**Table of formation energy and shear modulus for crystals that contain tungsten**

Below are 16 crystals that contain tungsten, each with its formation energy and shear modulus as calculated with MACE-MPA-0 in MACE. Some of these crystals exist only on paper, and calculations like these do not tell whether all of them can be made.

```
crystal	structure	formation energy (eV/atom)	shear modulus (GPa)
WMo7N8	P3m1	-0.362	196.50
WMo3Si8	Immm	-0.472	181.63
TiNbWC3	P3m1	-0.477	169.19
CoWMo2Si8	Immm	-0.317	127.35
Zr4HfWN6	Pm	-1.479	115.40
Zr3RuW2Si3	Amm2	-0.717	95.78
TaW	CsCl type	-0.109	94.44
Ta2W2CN	P2/m	-0.450	91.90
ZrW3Si4Ge	Cm	-0.119	86.85
TiCo4W	R-3m	-0.132	84.23
Pd2W3Si4	C2/m	-0.129	52.74
AlCu2W	Heusler	0.246	44.68
CoPtW2P2	Pmn2_1	-0.235	37.93
AlNi2W	Heusler	-0.115	33.85
VWC2	R3m	0.168	31.34
HfWTe8	P422	-0.298	23.40
```

The formation energy ranges from -1.479 eV/atom for Zr4HfWN6 up to 0.246 eV/atom for AlCu2W. Crystals with a higher formation energy mostly have a lower shear modulus.

HfWTe8 and TaW are one counterexample. The formation energy of TaW (-0.109 eV/atom) is higher than that of HfWTe8 (-0.298 eV/atom), but the shear modulus of TaW (94.44 GPa) is higher than that of HfWTe8 (23.40 GPa). WMo7N8 against Zr4HfWN6 is another exception. WMo7N8 has the higher formation energy, -0.362 eV/atom against -1.479 eV/atom, yet its shear modulus is higher: 196.50 GPa against 115.40 GPa. Of the crystals here, 3 contain zirconium. The formation energy averages -0.772 eV/atom among them and -0.206 eV/atom among the rest.